Crystals that contain silicon: Young's modulus, volume per atom, Debye temperature and bulk modulus

Listed are 9 crystals that contain silicon together with their Young's modulus, volume per atom, Debye temperature and bulk modulus. The values were calculated in SevenNet with SevenNet-l3i5.

```
crystal,Young's modulus (GPa),volume per atom (Å³),elastic Debye temperature (K),bulk modulus (GPa)
Zn2SiGeAs4 (Ama2),54.3,23.1,241.54,58
CoIrSiGe (P2_1),125.1,13.4,289.05,164
HfTiW2Si4 (Pmm2),129.1,15.7,302.81,141
Si3Sn (P-4m2),84.4,24.0,353.14,62
Nb2CoNiSi2 (R-3m),122.0,15.5,353.42,173
Ni2SiGe (Pmc2_1),134.8,12.8,379.10,164
FeSiGe (I4/mmm),149.8,13.3,417.28,127
Ni3Si (Cu3Au type),210.9,10.7,478.93,209
WSi3O8 (Immm),300.1,9.2,699.72,241
```

At the upper end of the volume per atom values stands Si3Sn, with 24.0 Å³. At the lower end stands WSi3O8, with 9.2 Å³. A tendency can be seen for the volume per atom to be smaller in those crystals whose Young's modulus is higher. HfTiW2Si4 and CoIrSiGe illustrate that the relation is not strict: HfTiW2Si4 has the higher Young's modulus of the two (129.1 GPa against 125.1 GPa), yet the larger volume per atom (15.7 Å³ against 13.4 Å³).